## Table of density of states near the Fermi level, volume per atom and Fermi velocity, crystals that contain sulfur

For 10 crystals that contain sulfur I calculated density of states near the Fermi level, volume per atom and Fermi velocity with LDA. The runs were done in SIESTA, and the results are in the table. Unlike the other columns, mean atomic mass follows from the formula and was not calculated.

<table>
<tr><th>crystal</th><th>structure</th><th>mean atomic mass (u)</th><th>DOS within 0.2 eV of the Fermi level (states/eV per atom)</th><th>volume per atom (Å³)</th><th>mean Fermi velocity (×10⁵ m/s)</th></tr>
<tr><td>HgS</td><td>NiAs type</td><td>116.3</td><td>0.178</td><td>20.32</td><td>4.44</td></tr>
<tr><td>CuPbS2</td><td>P4/mmm</td><td>83.7</td><td>0.526</td><td>19.62</td><td>5.36</td></tr>
<tr><td>GePbCS</td><td>R3m</td><td>81.0</td><td>0.474</td><td>18.28</td><td>5.63</td></tr>
<tr><td>SnS</td><td>NiAs type</td><td>75.4</td><td>0.197</td><td>23.45</td><td>6.67</td></tr>
<tr><td>V2SeS</td><td>Imm2</td><td>53.2</td><td>0.828</td><td>13.84</td><td>3.08</td></tr>
<tr><td>GeS</td><td>WC type</td><td>52.3</td><td>0.306</td><td>19.05</td><td>7.34</td></tr>
<tr><td>NbS2</td><td>R-3m</td><td>52.3</td><td>0.557</td><td>18.52</td><td>4.65</td></tr>
<tr><td>Ti2SeS</td><td>Imm2</td><td>51.7</td><td>0.194</td><td>15.30</td><td>2.45</td></tr>
<tr><td>NiS</td><td>zinc blende</td><td>45.4</td><td>0.923</td><td>14.98</td><td>5.47</td></tr>
<tr><td>NiS</td><td>rock salt</td><td>45.4</td><td>0.634</td><td>12.28</td><td>7.11</td></tr>
</table>

Crystals with a higher density of states near the Fermi level tend to have a smaller volume per atom, though not without exceptions. Compare CuPbS2 with Ti2SeS: density of states near the Fermi level 0.526 states/eV per atom against 0.194 states/eV per atom, so CuPbS2 has the higher density of states near the Fermi level. Its volume per atom, 19.62 Å³, is still larger than the 15.30 Å³ of Ti2SeS. NiS (zinc blende) and NiS (rock salt) are another exception: NiS (zinc blende) has the higher density of states near the Fermi level (0.923 states/eV per atom against 0.634 states/eV per atom), yet its volume per atom is larger (14.98 Å³ against 12.28 Å³). Density of states near the Fermi level ranges from 0.178 states/eV per atom for HgS to 0.923 states/eV per atom for NiS (zinc blende).